Point defects in crystals that contain tin: outward shift of the neighbours and maximum shift of a host atom

Calculations with PBEsol in VASP gave the outward shift of the neighbours and maximum shift of a host atom of 17 point defects in crystals that contain tin. The table shows the results.

```
crystal      crystal structure                                                                         defect  mean outward shift of neighbours (Å)  max. shift of a host atom (Å)
CdSnAs2                  I-42d                                                   Cd vacancy, cell of 31 atoms                                 -0.37                          0.387
Si5SnC6                     C2                               C-on-Si antisite (site 1 of 3), cell of 36 atoms                                 -0.22                          0.233
Si2GeSn                    R3m                                            Ge-on-Sn antisite, cell of 28 atoms                                 -0.14                          0.140
MgCuSn            half-Heusler                                                   Cu vacancy, cell of 23 atoms                                 -0.03                          0.158
Ni2AuSn                Heusler                                            Ni-on-Sn antisite, cell of 32 atoms                                 -0.03                          0.082
GeSn5N8                  F-43m                                     N vacancy (next to 4 Sn), cell of 27 atoms                                 -0.02                          0.195
CdRh2Sn                Heusler                                                   Cd vacancy, cell of 31 atoms                                 -0.01                          0.072
MgSnN2                     R3m                                            Mg-on-Sn antisite, cell of 28 atoms                                  0.01                          0.076
Ge2SnN4                   Imma                                                   Sn vacancy, cell of 27 atoms                                  0.04                          0.154
Si3GeSn2                  P3m1                    Ge-on-Si antisite (next to 3 Si and 1 Sn), cell of 24 atoms                                  0.04                          0.043
SnTe                 rock salt                                            Te-on-Sn antisite, cell of 32 atoms                                  0.05                          0.055
ZnCdSn2O6                   R3                                            Cd-on-Zn antisite, cell of 40 atoms                                  0.10                          0.156
CdSnF6                     R-3  Cd-on-Sn antisite, +1.2% biaxial strain in the (0001) plane, cell of 32 atoms                                  0.11                          0.107
SnPb3TeSe2S               Pmmm                                             Pb-on-S antisite, cell of 32 atoms                                  0.11                          0.140
Si2Ge3SnN8                  Pm                              Sn-on-Ge antisite (site 1 of 3), cell of 28 atoms                                  0.13                          0.185
Si4Ge3Sn3                  R3m                    Sn-on-Ge antisite (next to 1 Si and 3 Sn), cell of 30 atoms                                  0.13                          0.168
Co3Sn2S2                  R-3m                                            Sn-on-Co antisite, cell of 28 atoms                                  0.33                          0.349
```

The maximum shift of a host atom and the outward shift of the neighbours appear unrelated in this table.